**Results for crystals of two elements: mean nearest-neighbour distance and formation energy**

Below are 8 crystals of two elements with their mean nearest-neighbour distance and formation energy. All values were calculated with LDA in CP2K.

```
crystal  structure  mean nearest-neighbour distance (Å)  formation energy (eV/atom)
Bi7Sb          R3m                                 3.00                        0.01
TiO2      P4_2/mnm                                 1.93                       −3.39
ZrTe2         Cmce                                 2.86                       −0.92
GeSn3         C2/m                                 2.78                        0.14
Si5Pb          P-1                                 2.36                        0.18
GaTe     rock salt                                 2.89                       −0.24
SnS2          Pa-3                                 2.56                       −0.28
BiSe     rock salt                                 3.02                       −0.13
```

The mean nearest-neighbour distance is largest for BiSe, at 3.02 Å, and smallest for TiO2, at 1.93 Å. The mean nearest-neighbour distance does not follow the formation energy in any clear way in this set.